**Ionisation energy, electron affinity and band gap of single layers**

Ionisation energy, electron affinity and band gap of 16 single layers, from PBE calculations in VASP. Geometries come from a relaxation with LDA.

| crystal | ionisation energy (eV) | electron affinity (eV) | band gap (eV) |
|---|---|---|---|
| SnSeS | 6.07 | 5.2 | 0.901 |
| SnSe2 | 5.91 | 5.1 | 0.814 |
| LiGaI4 | 5.86 | 5.1 | 0.774 |
| LiAlI4 | 5.77 | 4.2 | 1.571 |
| WMoS4 | 5.77 | 3.9 | 1.870 |
| Mo2SeS3 | 5.70 | 3.9 | 1.815 |
| ZrSeS | 5.68 | 5.1 | 0.537 |
| WMo3Se2S6 | 5.64 | 3.8 | 1.812 |
| WMoSeS3 | 5.59 | 3.8 | 1.795 |
| W2SeS3 | 5.47 | 3.5 | 1.948 |
| Hf3Se5S | 5.45 | 5.0 | 0.497 |
| WMoSe3S | 5.29 | 3.6 | 1.694 |
| FePS4 | 5.26 | 4.9 | 0.350 |
| WMoSe4 | 5.18 | 3.6 | 1.586 |
| GeBi2Te2S2 | 5.06 | 4.8 | 0.278 |
| GeSe | 4.75 | 4.2 | 0.566 |

Where band gap is larger, electron affinity is mostly smaller. For SnSeS the band gap is larger than for GeBi2Te2S2 (0.901 eV, 0.278 eV), but the electron affinity is larger (5.2 eV, 4.8 eV). Likewise, WMoS4 has a larger band gap than WMoSe3S (1.870 eV against 1.694 eV) but a larger electron affinity (3.9 eV against 3.6 eV).